## Density and volume per atom across crystals of space group C2/m

For 10 crystals of space group C2/m, I give the density and volume per atom below. These are calculated values, obtained with EAM as implemented in LAMMPS. I took the mean atomic mass from the formula, not from the calculations.

| crystal | density (g/cm³) | mean atomic mass (u) | volume per atom (Å³) |
|---|---|---|---|
| Au4Pd | 17.98 | 178.86 | 16.5 |
| AgAu5 | 17.91 | 182.12 | 16.9 |
| AgAu3 | 17.24 | 174.69 | 16.8 |
| Au3Pd2 | 16.61 | 160.75 | 16.1 |
| Ta5Ag3 | 13.98 | 153.55 | 18.2 |
| WMo2 | 13.17 | 125.25 | 15.8 |
| Fe2Ni2Mo | 8.63 | 65.01 | 12.5 |
| Ti3Mo5 | 7.95 | 77.92 | 16.3 |
| Al2CuAg2 | 6.94 | 66.65 | 15.9 |
| Al7Cu | 3.53 | 31.55 | 14.8 |

- The volume per atom and the mean atomic mass tend to rise together in this table.
- Compare Ta5Ag3 with Au4Pd: Ta5Ag3 has the larger volume per atom (18.2 Å³ versus 16.5 Å³), but a mean atomic mass (153.55 u) that is lower than that of Au4Pd (178.86 u).
- The crystals that contain silver, 4 in number, average 16.9 Å³ in volume per atom, while the rest average 15.3 Å³.